For 6 crystals of space group Fm-3m we calculated the minimum direct gaps with AM05, running VASP, and the results are summarised below. Before the calculations, the structures were relaxed using PBE. The mean atomic mass follows from the formula alone and needs no calculation.

```
crystal    minimum direct gap (eV)  mean atomic mass (u)
Sr2HfTiO6                     2.39                    50
Cs3AlF6                       6.28                    54
Cs2YAgF6                      3.58                    58
Cs3YbF6                       6.05                    69
Ba3WO6                        2.57                    69
CsTlF3                        2.67                    79
```

The values give no clear sign that mean atomic mass and minimum direct gap are connected in this set. At the top end, Cs3AlF6 reaches a minimum direct gap of 6.28 eV, and at the bottom end Sr2HfTiO6 has 2.39 eV.